The table lists the elastic constant C33, minimum direct gap and bulk modulus of 15 crystals that contain sulfur, as calculated at the rVV10 level with the unnamed plane-wave code.

| crystal | C33 (GPa) | minimum direct gap (eV) | bulk modulus (GPa) |
|---|---|---|---|
| CSO (R3m) | 38 | 4.60 | 8.8 |
| WS2 (R3m) | 53 | 1.77 | 59.9 |
| WS2 (P6_3/mmc) | 57 | 1.70 | 60.1 |
| MoS2 (P6_3/mmc) | 57 | 1.55 | 57.5 |
| ZnPbS2 (P6_3mc) | 85 | 1.46 | 45.5 |
| WMoS4 (P-3m1) | 57 | 1.38 | 58.8 |
| ScSiS3 (P-31m) | 38 | 1.15 | 35.2 |
| InBiS3 (R3m) | 42 | 1.03 | 39.1 |
| GeS2 (P4_2/nmc) | 32 | 0.91 | 34.9 |
| Ga3InS4 (P3m1) | 40 | 0.79 | 34.0 |
| ScGeSb3S7 (P3m1) | 50 | 0.69 | 40.9 |
| SnS2 (P4_2/nmc) | 29 | 0.60 | 31.2 |
| GaInS2 (P6_3mc) | 43 | 0.56 | 32.5 |
| In2SeS (P6_3mc) | 41 | 0.25 | 29.2 |
| GeSb2S4 (R3m) | 43 | 0.23 | 39.6 |

A tendency is observed for the elastic constant C33 to be higher where the bulk modulus is higher. A departure from this tendency is seen for GeS2 and In2SeS. Although the bulk modulus of GeS2 (34.9 GPa) is higher than that of In2SeS (29.2 GPa), its elastic constant C33 is lower, at 32 GPa against 41 GPa. A mean bulk modulus of 59.6 GPa is obtained for the 3 crystals that contain tungsten, compared with 35.7 GPa for the rest. Of all entries, WS2 (P6_3/mmc) has the highest bulk modulus and CSO the lowest, with 60.1 GPa and 8.8 GPa respectively.